Density and volume per atom for a set of crystals of space group P-4m2 that contain arsenic

The table lists the density and volume per atom of 17 crystals of space group P-4m2 that contain arsenic, calculated with GFN1-xTB in tblite 0.8.0.

```
crystal	density (g/cm³)	volume per atom (Å³)
Al2AsP	3.094	21.45
Al4As3P	3.501	21.56
Al3Ga3As4P2	4.028	22.39
Al7GaAs8	4.055	21.96
Al5GaAs6	4.104	22.06
Al2Ga2As3P	4.129	22.58
B2AsP	4.224	12.53
Ga2AsP	4.394	23.18
AlGa2As3	4.665	23.21
Ga3AlAs4	4.750	23.42
AlGa7As8	4.859	23.80
GaInAsP	4.915	24.53
AlGa2InAs4	5.055	23.85
In6SbAs2P3	5.174	28.17
In4SbAsP2	5.201	28.65
In4As3P	5.363	27.67
GaInAs2	5.512	25.19
```

The highest density belongs to GaInAs2, at 5.512 g/cm³. The lowest density belongs to Al2AsP, at 3.094 g/cm³. There is a general trend in the table. When the volume per atom is larger, the density is in most cases higher as well. Not every pair follows the tendency. Al3Ga3As4P2 has the larger volume per atom (22.39 Å³, compared with 12.53 Å³ for B2AsP), yet its density is lower (4.028 g/cm³, compared with 4.224 g/cm³). Density follows from two numbers, the mean atomic mass and the volume per atom. Their ratio, in u per Å³, times 1.6605 gives g/cm³. Some of these crystals exist only on paper, and calculations like these do not show which of them can be made.